Results for crystals that contain tellurium: density and volume per atom

The table below lists the density and volume per atom of 11 crystals that contain tellurium, which I calculated with PET-OMAD-S in UPET. Unlike the other values, the mean atomic mass follows from the chemical formula and not from the calculations.

| crystal | structure | density (g/cm³) | volume per atom (Å³) | mean atomic mass (u) |
|---|---|---|---|---|
| Pt2TeS | Fmmm | 10.315 | 22.1 | 137.5 |
| PbTe | WC type | 8.222 | 33.8 | 167.4 |
| Pb2TeSe | Pmma | 8.188 | 31.5 | 155.2 |
| Bi2Te3 | C2/c | 8.120 | 32.7 | 160.2 |
| SnBi2Te4 | Fmmm | 7.323 | 33.9 | 149.6 |
| Nb4AlTe8 | F-43m | 6.926 | 26.2 | 109.2 |
| Zr8Te3SeN8 | Imm2 | 6.764 | 16.0 | 65.2 |
| Cd2HgTe2S | Imm2 | 6.363 | 31.0 | 118.8 |
| GaInAg2Te4 | Ama2 | 5.930 | 31.9 | 113.8 |
| Al2CdTe2Se2 | P1 | 4.856 | 28.3 | 82.8 |
| Mg4Te2SeS | Pmm2 | 3.376 | 28.5 | 57.9 |

If I compare two crystals from the table, the one with the higher mean atomic mass more often than not has the larger volume per atom. Compare Pt2TeS and Mg4Te2SeS. The mean atomic mass is 137.5 u for Pt2TeS and 57.9 u for Mg4Te2SeS, the volume per atom 22.1 Å³ and 28.5 Å³. Here the crystal with the higher mean atomic mass has the smaller volume per atom, contrary to the trend. If we sort the table by volume per atom, Zr8Te3SeN8 comes at one end with 16.0 Å³ and SnBi2Te4 at the other with 33.9 Å³.

Whether all of these crystals can actually be made is not something these calculations reveal, and some are known only on paper.